### Table of layer spacing and band gap: sheets that contain sulfur

Here we compare 8 sheets that contain sulfur by their layer spacing and band gap. The values are not measured but calculated, with PBE+D3(BJ) in GPAW 26.7.0.

```
crystal                       form  layer spacing (Å)  band gap (eV)
VAlSe2S2                  2 layers             5.8312          0.000
MoSeS       turned 180°, Se over S             6.7925          0.984
WSeS        turned 180°, S over Se             6.8064          1.085
WS2             parallel, S over W             6.0687          1.364
HfSn2Se2S4                2 layers             5.9640          0.511
NbSO        turned 180°, O over Nb             5.4613          0.000
TaNbSe2S2                 2 layers             6.1968          0.000
ZnSiCS                    2 layers             5.9009          0.000
```

As a rule, though not always, the crystals whose layer spacing is larger are also those whose band gap is larger. An exception is MoSeS: its layer spacing is larger than that of WS2 (6.7925 Å against 6.0687 Å), yet its band gap is smaller (0.984 eV against 1.364 eV). The largest layer spacing in the table belongs to WSeS, at 6.8064 Å, and the smallest to NbSO, at 5.4613 Å. Among the crystals listed, 5 contain selenium. Their layer spacing averages 6.3182 Å, compared with 5.8103 Å for the others.